**Calculated mean nearest-neighbour distance, density of states near the Fermi level and transverse speed of sound of crystals of space group Cmmm that contain germanium**

For 6 crystals of space group Cmmm that contain germanium, the mean nearest-neighbour distance, density of states near the Fermi level and transverse speed of sound come from calculations with PBEsol in the unnamed code. The table collects them.

| crystal | mean nearest-neighbour distance (Å) | DOS within 0.2 eV of the Fermi level (states/eV per atom) | transverse speed of sound (km/s) |
|---|---|---|---|
| Pd2Ru3Si3Ge2 | 2.56 | 0.3 | 2.6 |
| Ta2SiGe | 2.58 | 0.4 | 2.6 |
| Mo2SiGe | 2.52 | 0.8 | 2.7 |
| TaWSi2Ge2 | 2.67 | 0.2 | 3.9 |
| NbWSi2Ge2 | 2.67 | 0.3 | 4.1 |
| WMoSi2Ge2 | 2.62 | 0.1 | 4.3 |

- The 3 crystals that contain tungsten have a mean transverse speed of sound of 4.1 km/s. The others have a mean of 2.6 km/s.
- As a tendency, the density of states near the Fermi level is lower in crystals whose transverse speed of sound is higher.
- Mo2SiGe and Pd2Ru3Si3Ge2 go against this. Mo2SiGe has a higher transverse speed of sound (2.7 km/s against 2.6 km/s), yet its density of states near the Fermi level is higher (0.8 states/eV per atom against 0.3 states/eV per atom).

The calculations give no answer on whether all these crystals can be made. Some of them are only hypothetical.